### Computed band gaps for selected crystals of two elements

The values in the table were not taken from experiment but calculated with PBE+D4 in VASP 6.6.1: they gave the band gaps of 10 crystals of two elements. The calculations started from structures that had been relaxed with PBE. The mean atomic mass needed no calculation of the kind described above, since it followed from the formula alone.

| crystal | structure | mean atomic mass (u) | band gap (eV) |
|---|---|---|---|
| AlAu | R-3m | 112 | 0.0 |
| AlAu | P2_1/m | 112 | 0.0 |
| InAg3 | I4/mmm | 110 | 0.0 |
| KI | CsCl type | 83 | 3.2 |
| Cu3Sb | Pmmn | 78 | 0.0 |
| La2O3 | P-3m1 | 65 | 3.8 |
| Ag2O3 | Fdd2 | 53 | 0.4 |
| KCl | CsCl type | 37 | 4.9 |
| BeS | zinc blende | 21 | 3.1 |
| Si3N4 | Fd-3m | 20 | 3.3 |

As a rule, though not without exceptions, the crystals with the larger band gap were those with the lower mean atomic mass. For La2O3 compared with BeS, the tendency was reversed. The band gap was 3.8 eV against 3.1 eV, while the mean atomic mass was 65 u against 21 u, so La2O3 had the larger band gap and still the higher mean atomic mass. Band gaps calculated with PBE+D4 are usually smaller than measured ones.